Here 15 crystals that contain bismuth appear with their band gap and effective hole mass, each computed with mBJ using VASP. The structures come from a prior relaxation with PBEsol.

\begin{tabular}{lrr}
\hline
crystal & band gap (eV) & hole mass (mₑ) \\
\hline
NaSn2BiO6 (R3) & 2.90 & 2.04 \\
Ag3BiO3 (R3c) & 2.13 & 1.32 \\
BiSbSe3 (Cc) & 0.59 & 0.55 \\
NaTiSnBiO6 (R3) & 3.02 & 1.91 \\
Li2InBiS4 (C2/m) & 2.18 & 0.68 \\
KHf2BiO6 (Amm2) & 4.96 & 2.10 \\
ScAl2BiO6 (R3) & 3.81 & 1.64 \\
Au2BiS3 (P2\_1/c) & 0.83 & 0.97 \\
Li2ScBiS4 (C2/m) & 2.01 & 0.72 \\
NbBiO4 (Cmmm) & 1.99 & 0.40 \\
YScBi2O6 (R3) & 3.29 & 0.84 \\
NaBiTeSe (P3m1) & 1.13 & 0.18 \\
NaLiBi2Se4 (P4mm) & 0.52 & 0.12 \\
Sr2NbBiO6 (I4/m) & 2.67 & 0.44 \\
NaTi2BiO6 (R3) & 3.31 & 2.71 \\
\hline
\end{tabular}

Of all entries, KHf2BiO6 reaches the largest band gap (4.96 eV), while NaLiBi2Se4 stays at the smallest (0.52 eV). In most pairs of crystals, the one with the larger band gap also has the larger effective hole mass. Compare Sr2NbBiO6 with Au2BiS3: Sr2NbBiO6 has the larger band gap (2.67 eV versus 0.83 eV) but the smaller effective hole mass (0.44 mₑ versus 0.97 mₑ). Nearly equal band gaps, 3.29 eV for YScBi2O6 and 3.31 eV for NaTi2BiO6, come with effective hole masses that differ clearly, 0.84 mₑ and 2.71 mₑ.